The table lists the calculated formation energy and mean nearest-neighbour distance of 21 crystals that contain cadmium, obtained with rev-vdW-DF2 in VASP 6.6.1.

```
crystal       structure  formation energy (eV/atom)  mean nearest-neighbour distance (Å)
InCdH2N           P-6m2                        0.72                                2.220
CdSiAsBr           P3m1                        0.09                                2.604
CdPbTe2           P-3m1                       -0.23                                2.942
CdPbSe2           P-6m2                       -0.29                                2.726
CdSnTeS          Pmn2_1                       -0.32                                2.722
CdSe               Cmcm                       -0.38                                2.765
Cd2SnTeSe2         P3m1                       -0.42                                2.919
ZnCd2Se3         I4/mmm                       -0.44                                2.732
CdSe          rock salt                       -0.49                                2.851
CdSe        zinc blende                       -0.56                                2.665
CdCuH2F2           Cmmm                       -0.76                                1.910
Mg2CdGeSe4           Cm                       -0.82                                2.706
MgCdS2            P-6m2                       -0.87                                2.447
CdCuSnO3           P4mm                       -0.93                                2.114
ZnCd2SnO4          I4mm                       -1.03                                2.195
ZnCdPbO3           P4mm                       -1.04                                2.169
ZnCdBr4            P2/m                       -1.06                                2.678
CdPbO2             C2/m                       -1.16                                2.252
Ga2CdSiO6         P-6m2                       -1.64                                1.883
Mg2CdSn5O8           Pm                       -1.65                                2.116
CdMoTeO6        P-42_1m                       -1.67                                1.880
```

The formation energy ranges from -1.67 eV/atom for CdMoTeO6 to 0.72 eV/atom for InCdH2N. As a tendency, a higher formation energy is found together with a larger mean nearest-neighbour distance. One exception is CdSe (rock salt), whose mean nearest-neighbour distance (2.851 Å) is larger than that of InCdH2N (2.220 Å) while its formation energy (-0.49 eV/atom) is lower than that of InCdH2N (0.72 eV/atom). Likewise, ZnCd2Se3 has a larger mean nearest-neighbour distance than CdSiAsBr (2.732 Å vs. 2.604 Å) but a lower formation energy (-0.44 eV/atom vs. 0.09 eV/atom). For the 7 crystals that contain oxygen, the mean formation energy is -1.30 eV/atom, compared with -0.42 eV/atom for the rest.